**Calculated values: mean nearest-neighbour distances of crystals of three elements**

For 12 crystals of three elements, the table gives the mean nearest-neighbour distances as calculated with PBE in VASP. The mean atomic mass is not computed but derived from the chemical formula.

| crystal | mean atomic mass (u) | mean nearest-neighbour distance (Å) |
|---|---|---|
| Zn2SnO3 (P6_3mc) | 50 | 2.05 |
| Zr3HfN4 (P-6m2) | 64 | 2.29 |
| Ni2SiGe (P2_1/m) | 55 | 2.32 |
| Ga2SbP (Pmc2_1) | 73 | 2.47 |
| AlCuIr (P3m1) | 94 | 2.56 |
| HfPdSi (Pnma) | 104 | 2.57 |
| La2AlRu3 (R-3m) | 101 | 2.76 |
| InNi2Sb (P4/mmm) | 88 | 2.78 |
| Au2Ge2Te5 (P-3m1) | 131 | 2.92 |
| CaSbBr (Fmmm) | 81 | 2.94 |
| AgAu2Sn (F-43m) | 155 | 2.95 |
| In3BrCl2 (P-6m2) | 83 | 3.25 |

Among these crystals, In3BrCl2 has the largest mean nearest-neighbour distance, at 3.25 Å, and Zn2SnO3 the smallest mean nearest-neighbour distance, at 2.05 Å. The crystals with a larger mean nearest-neighbour distance mostly also have a higher mean atomic mass. CaSbBr runs against this tendency: its mean nearest-neighbour distance is larger than that of HfPdSi (2.94 Å vs. 2.57 Å), but its mean atomic mass is lower (81 u vs. 104 u). CaSbBr and AgAu2Sn have nearly the same mean nearest-neighbour distance (2.94 Å and 2.95 Å) but clearly different values of mean atomic mass (81 u and 155 u).